# Data set on crystals of space group P-43m, with volume per atom and formation energy

The values below were calculated, not measured. They cover volume per atom and formation energy for 10 crystals of space group P-43m and were obtained with MACE-MPA-0 in MACE. The mean atomic mass needed no calculation beyond the formula.

| crystal | volume per atom (Å³) | formation energy (eV/atom) | mean atomic mass (u) |
|---|---|---|---|
| SiSn3C4 | 14.8 | 0.50 | 54.03 |
| Co4Cu5Si3 | 13.4 | 0.18 | 53.14 |
| Mg4ReN4 | 12.7 | -0.12 | 37.72 |
| V4Ni4Si3Sn | 14.5 | -0.22 | 53.46 |
| CsHfCu3Se4 | 29.4 | -0.57 | 90.88 |
| RbHfCu3Se4 | 28.1 | -0.62 | 85.61 |
| MgCd3S4 | 25.5 | -0.84 | 61.22 |
| ErY3Ni4Sb4 | 21.5 | -0.90 | 96.32 |
| CsRb7O4 | 27.1 | -0.99 | 66.27 |
| Zr3TiO8 | 11.3 | -3.41 | 37.46 |

The largest volume per atom was found for CsHfCu3Se4, at 29.4 Å³. The smallest volume per atom was that of Zr3TiO8, at 11.3 Å³. Where the volume per atom was larger, the mean atomic mass was mostly higher too. The comparison of RbHfCu3Se4 with ErY3Ni4Sb4 ran the other way. With 28.1 Å³ against 21.5 Å³, RbHfCu3Se4 had the larger volume per atom, yet its mean atomic mass of 85.61 u was lower than the 96.32 u of ErY3Ni4Sb4. The 3 crystals that contain silicon had a mean volume per atom of 14.2 Å³, the others one of 22.2 Å³.